**Comparison of crystals that contain tin by mean nearest-neighbour distance and minimum direct gap**

Below are the mean nearest-neighbour distance and minimum direct gap of 10 crystals that contain tin, obtained from HSE06 calculations in the unnamed code. The mean atomic mass is not a calculated result but follows directly from the chemical formula.

```
crystal,mean nearest-neighbour distance (Å),mean atomic mass (u),minimum direct gap (eV)
Sn2Pb3Se5 (R-3m),3.047,125.4,0.28
Sn2Pb3S5 (R-3m),2.946,101.9,0.32
SnS (Pnma),2.622,75.4,1.69
Cd2Sn2AsP3 (C2),2.546,78.8,0.92
ZnSnAsP (R3m),2.471,72.5,0.55
Ag2SnSeS2 (Cmc2_1),2.466,79.6,1.14
Ba2ZrSnO6 (P4/mmm),2.237,58.1,4.37
Cd2SnO4 (Pbam),2.123,58.2,2.11
Ti3SnO8 (Immm),1.953,32.5,3.44
TiSnO4 (P2_12_12_1),1.940,38.4,4.42
```

Ordered by minimum direct gap, the crystals fall roughly into the reverse order of mean nearest-neighbour distance. Compared with ZnSnAsP, SnS has a larger minimum direct gap (1.69 eV against 0.55 eV) but a larger mean nearest-neighbour distance (2.622 Å against 2.471 Å), contrary to the trend.